## Calculated maximum gap near the Fermi level, maximum shift of a host atom and defect formation energy of copper interstitials

For 10 copper interstitials I have computed the maximum gap near the Fermi level, maximum shift of a host atom and defect formation energy with PBEsol, using GPAW. The results are collected in the table below.

| crystal | crystal structure | defect | max. gap near the Fermi level (eV) | max. shift of a host atom (Å) | defect formation energy (eV) |
|---|---|---|---|---|---|
| SiC | P6_3mc | Cu interstitial, cell of 33 atoms | 1.95 | 0.11 | 5.9 |
| Si2GeN4 | P2_1/m | Cu interstitial, cell of 29 atoms | 1.88 | 0.13 | 3.8 |
| MgZn2S3 | I-4m2 | Cu interstitial, cell of 31 atoms | 1.91 | 0.09 | 2.7 |
| SiGe4SnN8 | Pm | Cu interstitial, cell of 29 atoms | 0.88 | 0.65 | 2.2 |
| TaNbO5 | Immm | Cu interstitial, cell of 29 atoms | 0.53 | 0.61 | 2.0 |
| FePI | Pmn2_1 | Cu interstitial, cell of 25 atoms | 0.30 | 0.25 | 1.5 |
| ZnCdHg2S4 | Amm2 | Cu interstitial, cell of 33 atoms | 0.53 | 1.01 | 1.4 |
| Si5Ge | I-4m2 | Cu interstitial, cell of 31 atoms | 0.21 | 0.07 | 1.3 |
| Ga2BiSe4 | P4/nnc | Cu interstitial, cell of 29 atoms | 0.86 | 0.14 | 1.3 |
| NaInSe2 | R-3m | Cu interstitial, cell of 29 atoms | 0.75 | 0.68 | 1.1 |

No crystal in the table exceeds the Cu interstitial in SiC in maximum gap near the Fermi level (1.95 eV), and none falls below the Cu interstitial in Si5Ge (0.21 eV). By and large, defect formation energy and maximum gap near the Fermi level move in the same direction in this table. Consider the Cu interstitial in FePI and the Cu interstitial in NaInSe2. The defect formation energy is 1.5 eV for the Cu interstitial in FePI and 1.1 eV for the Cu interstitial in NaInSe2, so the Cu interstitial in FePI has the higher defect formation energy. Its maximum gap near the Fermi level, however, is smaller: 0.30 eV, as against 0.75 eV. For the defect energies, I take the pure elements as the source and sink of atoms and consider only neutral defects.